We calculated the work function and surface energy of 14 films with (100) faces that contain silicon with PBEsol, running the calculations in the unnamed plane-wave code. The table gathers the results.

| crystal | crystal structure | film | work function (eV) | surface energy (J/m²) |
|---|---|---|---|---|
| PtSi(100) | Pnma | 13.9 Å | 5.06 | 1.738 |
| NiSi2(100) | I4/mcm | 5.5 Å | 4.82 | 1.396 |
| Hf2TaSi2(100) | P4/mbm | 10.2 Å | 4.07 | 2.872 |
| TiSi2(100) | Cmcm | 5.3 Å | 4.43 | 2.320 |
| HfTiSi3Ge(100) | C2 | 6.4 Å | 4.17 | 1.893 |
| VReSi4(100) | C2/m | 15.3 Å | 4.49 | 2.685 |
| NiPtSiGe(100) | Pmn2_1 | 7.0 Å | 4.84 | 1.651 |
| Ru2Si(100) | Pnma | 5.2 Å | 4.48 | 2.727 |
| CoNi2Si6(100) | Immm | 5.7 Å | 4.93 | 1.766 |
| NiSi(100) | Pnma | 5.1 Å | 4.92 | 2.396 |
| WSiGe(100) | I4mm | 4.9 Å | 4.85 | 2.409 |
| CoPtSi2(100) | Pmn2_1 | 8.6 Å | 4.85 | 2.228 |
| LaSi2(100) | I4_1/amd | 8.5 Å | 3.48 | 1.176 |
| Si5Ge4C(100) | Imm2 | 5.6 Å | 4.71 | 1.074 |

The largest work function belongs to PtSi(100) (5.06 eV), the smallest to LaSi2(100) (3.48 eV). If you look for a link between surface energy and work function here, you will not find a clear one. Averaged over the 3 crystals that contain platinum, the work function is 4.92 eV, compared with 4.49 eV for the remaining crystals.